Table of calculated net spin moments per atom: crystals of four elements

This table gives calculated values, not measured ones: the net spin moments per atom of 19 crystals of four elements, obtained with PBE in Quantum ESPRESSO 7.5. The mean atomic mass column derives from the formula of each crystal, not from the calculations.

| crystal | structure | net moment per atom (μB) | mean atomic mass (u) |
|---|---|---|---|
| TiNbV2O8 | C2/m | 0.25 | 30.89 |
| NbCu2BiO6 | R-3 | 0.20 | 52.50 |
| Ba2LaIrO6 | R-3 | 0.20 | 70.18 |
| ZrMnB2O6 | R-3 | 0.50 | 26.38 |
| Ti2TaVO8 | Immm | 0.17 | 37.97 |
| CaLi3MnAs3 | R-3 | 0.00 | 42.58 |
| LiCrC2O6 | R32 | 0.30 | 17.90 |
| K2ReI4Cl2 | I4/mmm | 0.33 | 93.66 |
| Sr3Fe2CuO6 | P4/mmm | 0.56 | 44.51 |
| MgCdNi4O8 | I-4m2 | 0.28 | 35.68 |
| Co2Ni8PdPt | Pm | 0.81 | 74.08 |
| InFeH2O4 | Pm | 0.62 | 29.58 |
| K2LiFeF6 | P-3m1 | 0.50 | 25.50 |
| La4NiPdO8 | C2/m | 0.09 | 60.62 |
| V2CoNi3Sn2 | Pn-3m | 0.32 | 71.79 |
| Fe2CoNiB4 | Pm | 0.17 | 34.07 |
| Al4CoNiCu2 | P4/mmm | 0.06 | 44.08 |
| Li5VP2O9 | I4/mcm | 0.12 | 17.15 |
| BaCaMn2O6 | P-6m2 | 0.60 | 38.33 |

Sorting by mean atomic mass leaves the net spin moment per atom without a recognizable pattern. The mean atomic mass hardly separates Ti2TaVO8 (37.97 u) from BaCaMn2O6 (38.33 u), while the net spin moment per atom does: 0.17 μB against 0.60 μB. The net spin moment per atom ranges from 0.00 μB for CaLi3MnAs3 to 0.81 μB for Co2Ni8PdPt.